Each row of the table is one of 8 crystals of space group P-4m2 that contain carbon. The columns hold Debye temperature, lattice parameter a, elastic constant C11 and elastic constant C33, and these were computed in UPET 0.3.1 with PET-OMAD-S.

| crystal | elastic Debye temperature (K) | a (Å) | C11 (GPa) | C33 (GPa) |
|---|---|---|---|---|
| GeSn2Pb4C | 130.96 | 4.3478 | 52 | 55.47 |
| GeSn4C3 | 341.77 | 3.6846 | 162 | 145.34 |
| TaNbC2 | 373.36 | 3.3935 | 318 | 280.06 |
| GeC3 | 1040.35 | 2.8398 | 587 | 637.21 |
| SnC3 | 663.27 | 2.9432 | 346 | 421.31 |
| SiC3 | 1398.94 | 2.7744 | 618 | 685.62 |
| GePbC2 | 409.25 | 3.4433 | 269 | 217.29 |
| GeSiC2 | 853.68 | 3.1555 | 432 | 337.01 |

- Most crystals with a higher elastic constant C11 also have a higher Debye temperature. This is a tendency, not a strict rule.
- TaNbC2 and GePbC2 go against this tendency. TaNbC2 has the higher elastic constant C11 of the two (318 GPa and 269 GPa), but its Debye temperature of 373.36 K is lower than that of GePbC2, which is 409.25 K.
- It helps to look at a subset. Among the crystals, 3 contain tin. Their mean Debye temperature is 378.67 K, against 815.12 K for the remaining ones.
- Consider the series SiC3 1398.94 K, GeC3 1040.35 K, SnC3 663.27 K. Only one element changes, moving down a group, and the Debye temperature decreases every time.